For 11 point defects in crystals that contain manganese I ran PBE calculations in Quantum ESPRESSO. The table shows the resulting maximum shift of a host atom and maximum atomic spin moment.

| crystal | crystal structure | defect | max. shift of a host atom (Å) | max. spin moment of an atom (μB) |
|---|---|---|---|---|
| CaMnSi | P4/nmm | Si-on-Mn antisite, cell of 24 atoms | 0.18 | 2.198 |
| MnAs2O6 | P-31m | As vacancy, cell of 26 atoms | 0.50 | 2.567 |
| Mn2FeIr | Heusler | Ir-on-Mn antisite, cell of 32 atoms | 0.07 | 2.720 |
| Li2MgMn3O8 | R-3m | Mn-on-Li antisite, cell of 28 atoms | 0.08 | 3.598 |
| MnPt | P4/mmm | Mn vacancy, cell of 31 atoms | 0.05 | 3.712 |
| MnNi6O8 | R-3m | Mn-on-Ni antisite (site 2 of 2), cell of 30 atoms | 0.03 | 3.752 |
| V2Mn2O7 | C2/m | O vacancy (3-fold site), cell of 32 atoms | 0.45 | 3.794 |
| MnPd | P4/mmm | Mn-on-Pd antisite, cell of 32 atoms | 0.06 | 3.803 |
| RbMnF3 | cubic perovskite | H interstitial, cell of 31 atoms | 0.67 | 3.974 |
| MnAuSn | half-Heusler | Sn-on-Mn antisite, cell of 24 atoms | 0.07 | 4.032 |
| K3Mn2Cl7 | I4/mmm | Cl vacancy (site 3 of 3), cell of 23 atoms | 0.29 | 4.093 |

Of all the entries, the H interstitial in RbMnF3 comes out with the largest maximum shift of a host atom (0.67 Å), while the smallest maximum shift of a host atom belongs to the Mn-on-Ni antisite in MnNi6O8 (0.03 Å). The maximum atomic spin moment tells you little about the maximum shift of a host atom in this table. I don't see a consistent pattern. With a maximum atomic spin moment of 3.794 μB for the O vacancy in V2Mn2O7 and 3.803 μB for the Mn-on-Pd antisite in MnPd, the two are close, yet the maximum shift of a host atom comes out at 0.45 Å and 0.06 Å.